# Effective electron masses for crystals that contain magnesium: calculated values

The following table holds calculated values of the effective electron masses for 7 crystals that contain magnesium. The calculations were done with LDA in SIESTA 5.4.2. Unlike the other columns, the mean atomic mass follows from the formula and not from the calculations.

```json
[
  {"crystal": "MgCdF4", "structure": "P4/mmm", "mean atomic mass (u)": 35.5, "electron mass (mₑ)": 0.4},
  {"crystal": "MgGe2O4", "structure": "Imma", "mean atomic mass (u)": 33.4, "electron mass (mₑ)": 0.5},
  {"crystal": "Mg4AsBr4Cl", "structure": "P-6", "mean atomic mass (u)": 52.7, "electron mass (mₑ)": 0.3},
  {"crystal": "Mg2CdSe2S", "structure": "Cmc2_1", "mean atomic mass (u)": 58.5, "electron mass (mₑ)": 0.2},
  {"crystal": "Mg2ZnBeTe4", "structure": "R3m", "mean atomic mass (u)": 79.2, "electron mass (mₑ)": 0.1},
  {"crystal": "MgPbS2", "structure": "R-3m", "mean atomic mass (u)": 73.9, "electron mass (mₑ)": 0.3},
  {"crystal": "MgZnBr3Cl", "structure": "P-1", "mean atomic mass (u)": 60.8, "electron mass (mₑ)": 0.3}
]
```

The effective electron mass and the mean atomic mass broadly run in opposite directions: the crystals with a larger effective electron mass mostly have a lower mean atomic mass. Against this tendency, MgPbS2 has a larger effective electron mass than Mg2CdSe2S (0.3 mₑ against 0.2 mₑ) and still a higher mean atomic mass (73.9 u against 58.5 u).